Here we turn to 6 sheets that contain sulfur. Their electron affinity and minimum direct gap, as calculated with PW91 in GPAW 26.7.0, are listed in the table that follows. The starting point for these calculations was a set of structures already relaxed with PBE+D3(BJ).

<table>
<tr><th>crystal</th><th>form</th><th>electron affinity (eV)</th><th>minimum direct gap (eV)</th></tr>
<tr><td>Hf2SnS6</td><td>2 layers</td><td>5.656</td><td>1.486</td></tr>
<tr><td>WMo2S6</td><td>single layer</td><td>4.140</td><td>1.800</td></tr>
<tr><td>ZrSnS4</td><td>single layer</td><td>6.360</td><td>0.784</td></tr>
<tr><td>Hf3TiSe7S</td><td>single layer</td><td>5.214</td><td>0.338</td></tr>
<tr><td>ZrHf3Se7S</td><td>2 layers</td><td>5.227</td><td>0.336</td></tr>
<tr><td>TiSeS</td><td>single layer</td><td>5.728</td><td>0.868</td></tr>
</table>

Comparing the electron affinity with the minimum direct gap, we find no clear pattern connecting the two for these crystals. In the table, WMo2S6 has the largest minimum direct gap and ZrHf3Se7S the smallest, with values of 1.800 eV and 0.336 eV respectively. A similar electron affinity does not guarantee a similar minimum direct gap. For Hf2SnS6 and TiSeS the electron affinity is 5.656 eV and 5.728 eV, but the minimum direct gap is 1.486 eV and 0.868 eV. The 3 crystals that contain selenium have a mean minimum direct gap of 0.514 eV, while the remaining ones average 1.357 eV.